### Calculated mean nearest-neighbour distance and formation energy for crystals of space group P-6m2 that contain tin

The table below lists mean nearest-neighbour distance and formation energy for 12 crystals of space group P-6m2 that contain tin, calculated with PBEsol in VASP.

| crystal | mean nearest-neighbour distance (Å) | formation energy (eV/atom) |
|---|---|---|
| Ni2HgSn | 2.589 | −0.141 |
| Fe2GeSn | 2.509 | −0.087 |
| Ti6AlSn | 2.858 | −0.312 |
| AlInSn4N2 | 2.584 | 0.236 |
| ZrCo6Ge5Sn | 2.447 | −0.370 |
| GeSnO4 | 1.770 | −1.412 |
| InAu9Sn2 | 2.748 | 0.051 |
| ZnGa2SnO6 | 1.978 | −1.443 |
| Ni3Cu3Sn2 | 2.561 | −0.129 |
| ZnAl2SnO6 | 1.950 | −1.884 |
| ZnIn2SnO6 | 2.042 | −1.489 |
| La2SnS2N2 | 2.487 | −0.869 |

Mean nearest-neighbour distance and formation energy tend to rise together: where mean nearest-neighbour distance is larger, formation energy is usually higher. The tendency does not hold for Ti6AlSn and Fe2GeSn. With mean nearest-neighbour distance values of 2.858 Å and 2.509 Å, the formation energy of Ti6AlSn is lower: −0.312 eV/atom against −0.087 eV/atom.

ZnIn2SnO6 and GeSnO4 also break the tendency. ZnIn2SnO6 has the larger mean nearest-neighbour distance of the two, 2.042 Å against 1.770 Å, but its formation energy of −1.489 eV/atom is lower than the −1.412 eV/atom of GeSnO4. Of all entries, AlInSn4N2 shows the highest formation energy and ZnAl2SnO6 the lowest: 0.236 eV/atom against −1.884 eV/atom.